For 11 point defects in crystals that contain germanium, the substitution energy and maximum gap near the Fermi level below were computed with HSE06 using VASP.

| crystal | crystal structure | defect | substitution energy (eV) | max. gap near the Fermi level (eV) |
|---|---|---|---|---|
| CuAgHgGeTe4 | I-4 | Cd-doped, cell of 40 atoms | -0.69 | 0.5 |
| Mg8SiGe3 | Pm-3m | P-doped, cell of 24 atoms | -0.37 | 0.3 |
| CdGeAs2 | I-42d | Al-doped, cell of 40 atoms | -0.31 | 0.6 |
| GeTe | R3m | Sn-doped, cell of 54 atoms | -0.28 | 0.8 |
| GeSe2 | I-42d | Sn-doped, cell of 48 atoms | 1.24 | 2.0 |
| Sc2Ge2O7 | C2/m | Sn-doped, cell of 33 atoms | 1.32 | 5.9 |
| GeO2 | P4_12_12 | Se-doped, cell of 24 atoms | 2.80 | 3.7 |
| BaGeB2O6 | R-3 | S-doped, cell of 40 atoms | 4.09 | 5.0 |
| MgGeN2 | Pna2_1 | Bi-doped, cell of 32 atoms | 4.67 | 1.7 |
| Zr3GeO8 | I-42m | S-doped, cell of 24 atoms | 4.89 | 3.9 |
| Ge3N4 | P6_3/m | Se-doped, cell of 42 atoms | 5.96 | 2.3 |

Of all entries, Se-doped Ge3N4 has the highest substitution energy, at 5.96 eV, while Cd-doped CuAgHgGeTe4 has the lowest, at -0.69 eV. In most pairs of crystals, the one with the higher substitution energy also has the larger maximum gap near the Fermi level. Se-doped Ge3N4 goes against this: its substitution energy is higher than that of Sn-doped Sc2Ge2O7 (5.96 eV against 1.32 eV), yet its maximum gap near the Fermi level is smaller (2.3 eV against 5.9 eV). The defects are neutral, and their energies are for atoms exchanged with the pure elements.